Band gap, ionisation energy and electron affinity for a set of films with (11-20) faces

The following values of band gap, ionisation energy and electron affinity were computed for 6 films with (11-20) faces. All calculations were performed with WC in GPAW 26.7.0. Prior to these calculations, each crystal structure was relaxed with LDA.

| crystal | crystal structure | film | band gap (eV) | ionisation energy (eV) | electron affinity (eV) |
|---|---|---|---|---|---|
| Zn2TeSe(11-20) | P3m1 | 4.1 Å | 2.81 | 5.756 | 2.9 |
| Si2Ge3Sn(11-20) | P3m1 | 6.0 Å, H-capped | 1.48 | 4.566 | 3.1 |
| B3SbAsP(11-20) | P3m1 | 3.4 Å | 1.32 | 5.253 | 3.9 |
| AlInAsP(11-20) | R3m | 8.1 Å | 1.27 | 5.286 | 4.0 |
| Zn2AsBr(11-20) | R3m | 10.1 Å | 0.78 | 4.965 | 4.2 |
| ZnSiAsP(11-20) | R3m | 3.8 Å | 1.38 | 5.620 | 4.2 |

The electron affinity and the band gap are seen to move in opposite directions in most cases, so that crystals with a larger electron affinity tend to show a smaller band gap. The trend does not hold for ZnSiAsP(11-20) and AlInAsP(11-20): although ZnSiAsP(11-20) has the larger electron affinity of the two (4.2 eV against 4.0 eV), its band gap of 1.38 eV is larger than the 1.27 eV of AlInAsP(11-20).